This table gives the lattice parameter a, elastic constant C12 and shear modulus of 7 crystals of space group I-4m2 that contain platinum, as obtained from PET-OMat-S calculations carried out in UPET.

| crystal | a (Å) | C12 (GPa) | shear modulus (GPa) |
|---|---|---|---|
| CoPtB2 | 3.158 | 185.8 | 42 |
| Ni2PdPt | 3.724 | 178.6 | 66 |
| TiPtRuSi2 | 3.952 | 153.7 | 64 |
| HfPtRuSi2 | 3.969 | 174.6 | 84 |
| ZrPtRuSi2 | 3.988 | 157.9 | 85 |
| PdPtGe | 4.031 | 148.8 | 39 |
| GaIn5Pt3 | 4.532 | 71.9 | 23 |

The elastic constant C12 ranges from 71.9 GPa for GaIn5Pt3 to 185.8 GPa for CoPtB2. In most cases, a higher elastic constant C12 goes together with a smaller lattice parameter a.

HfPtRuSi2 is an exception to this trend: its elastic constant C12 is higher than that of TiPtRuSi2 (174.6 GPa against 153.7 GPa), yet its lattice parameter a is larger (3.969 Å against 3.952 Å). Consider TiPtRuSi2 153.7 GPa, ZrPtRuSi2 157.9 GPa, HfPtRuSi2 174.6 GPa. Here one element is exchanged for the one below it in the same group, and each exchange raises the elastic constant C12. Not all of these crystals are necessarily possible to make. Calculations like these cannot settle that, and some are known only on paper.